### Computed shear modulus, elastic constant C33 and elastic constant C13, crystals that contain lead

The data set covers 19 crystals that contain lead. Their shear modulus, elastic constant C33 and elastic constant C13 are computed values, from PBEsol calculations run in the unnamed code.

| crystal | structure | shear modulus (GPa) | C33 (GPa) | C13 (GPa) |
|---|---|---|---|---|
| ZrAl2PbO6 | P4/mmm | 130 | 347 | 121.2 |
| Ti3SnPb2O9 | P-3m1 | 96 | 320 | 125.4 |
| Nb2PbC | P6_3/mmc | 80 | 239 | 118.5 |
| Ba3ZrPb2O9 | P-3m1 | 76 | 224 | 89.1 |
| Li2WPbO6 | P4/m | 59 | 397 | 53.7 |
| NaLaPb2O6 | P4/mmm | 48 | 216 | 74.5 |
| MoPb2 | P6_222 | 47 | 217 | 77.0 |
| La2ZrPbO6 | R-3 | 45 | 116 | 42.8 |
| La2SnPbO6 | R-3 | 41 | 117 | 42.9 |
| Th3Pb2 | P4/mbm | 39 | 109 | 58.8 |
| ZnPbP2 | I-42d | 34 | 96 | 49.4 |
| SnPb6Se7 | R-3m | 31 | 78 | 41.9 |
| Ge3Pb | P-4m2 | 26 | 77 | 37.9 |
| Pb4Bi2O | I4/mmm | 14 | 101 | 29.8 |
| GePb4 | R-3m | 10 | 50 | 27.5 |
| AgPbAs | P4_2/mmc | 9 | 42 | 34.2 |
| SnPb7 | P3m1 | 9 | 49 | 23.0 |
| WPbSe4 | I4_1/a | 9 | 35 | 29.6 |
| K4PbP2 | R-3m | 8 | 24 | 7.7 |

Across the set, shear modulus ranges from 8 GPa for K4PbP2 to 130 GPa for ZrAl2PbO6. On the whole, elastic constant C33 and shear modulus rise together: where the elastic constant C33 is higher, the shear modulus tends to be higher as well. The trend does not hold for Li2WPbO6 and Ti3SnPb2O9. Although Li2WPbO6 has the higher elastic constant C33 of the two (397 GPa versus 320 GPa), its shear modulus of 59 GPa is lower than that of Ti3SnPb2O9 (96 GPa). A further case is Pb4Bi2O, whose elastic constant C33 (101 GPa) is higher than that of SnPb6Se7 (78 GPa) but whose shear modulus (14 GPa) is lower than that of SnPb6Se7 (31 GPa). The mean shear modulus is 84 GPa for the 3 crystals that contain zirconium and 35 GPa for those that do not.